The table below lists the maximum atomic spin moment and maximum gap near the Fermi level of 11 point defects in crystals that contain aluminium, all calculated with r2SCAN+rVV10 in the unnamed code. The crystal structures themselves had been relaxed beforehand with a different method, r2SCAN.

```
crystal      crystal structure                                      defect  max. spin moment of an atom (μB)  max. gap near the Fermi level (eV)
AlN                zinc blende                 N vacancy, cell of 53 atoms                               0.0                               2.905
BaAl2O4                 P6_322                  Zn-doped, cell of 42 atoms                               0.2                               4.078
AlGaB4N6                    Cm                  Sn-doped, cell of 72 atoms                               0.2                               2.865
Na7Al3O8                   P-1  Na vacancy (site 4 of 7), cell of 35 atoms                               0.2                               3.431
ScAl2N3                 P6_3mc           Sc interstitial, cell of 49 atoms                               0.3                               1.757
AlHO2                     Pa-3                   N-doped, cell of 32 atoms                               0.4                               3.963
Sc3AlGa2N6                  Cm  Ga vacancy (site 1 of 2), cell of 35 atoms                               0.6                               1.427
ZnAl3GaCdO8                R3m            F interstitial, cell of 29 atoms                               0.6                               1.801
Al2Ga3InN6                  Cm                                      25% Mn                               3.2                               0.603
MnAlO3                     P-1                  Zn-doped, cell of 30 atoms                               3.3                               0.934
Al3BN4                  Cmc2_1                  Fe-doped, cell of 48 atoms                               3.5                               1.621
```

There is a tendency for a larger maximum gap near the Fermi level to go with a smaller maximum atomic spin moment. It is a tendency, not a strict rule. The tendency does not hold for N-doped AlHO2 and Sn-doped AlGaB4N6. Although N-doped AlHO2 has a larger maximum gap near the Fermi level (3.963 eV against 2.865 eV), its maximum atomic spin moment (0.4 μB) is larger than that of Sn-doped AlGaB4N6 (0.2 μB). Of the crystals in the table, Zn-doped BaAl2O4 has the largest maximum gap near the Fermi level (4.078 eV) and Al2Ga3InN6 with 25% Mn the smallest maximum gap near the Fermi level (0.603 eV).